Calculated band gap, effective electron mass and mean nearest-neighbour distance for crystals that contain indium

Using VASP with LDA, band gap, effective electron mass and mean nearest-neighbour distance were calculated for 7 crystals that contain indium. The table gives the results. With LDA, calculated band gaps usually come out smaller than measured values.

\begin{tabular}{lrrrr}
\hline
crystal & structure & band gap (eV) & electron mass (mₑ) & mean nearest-neighbour distance (Å) \\
\hline
In2Se3 & P6\_1 & 0.870 & 0.10 & 2.57 \\
GaIn3Se3S & P3m1 & 0.409 & 0.08 & 2.55 \\
Al5InN6 & P4/mmm & 2.246 & 0.41 & 1.98 \\
ScAlIn2O6 & P-6m2 & 2.363 & 0.29 & 1.99 \\
AlGaIn4N6 & P3m1 & 0.365 & 0.07 & 2.02 \\
GaInS3 & R3c & 0.400 & 0.07 & 2.40 \\
Ga2InP3 & I-4m2 & 1.181 & 0.11 & 2.38 \\
\hline
\end{tabular}

Crystals with a larger effective electron mass mostly have a larger band gap as well, though not in every case. Al5InN6 and ScAlIn2O6 go against this: Al5InN6 has the larger effective electron mass (0.41 mₑ against 0.29 mₑ), yet its band gap is smaller, 2.246 eV against 2.363 eV. Mean band gap: 0.589 eV for the 4 crystals that contain gallium, 1.826 eV for all others.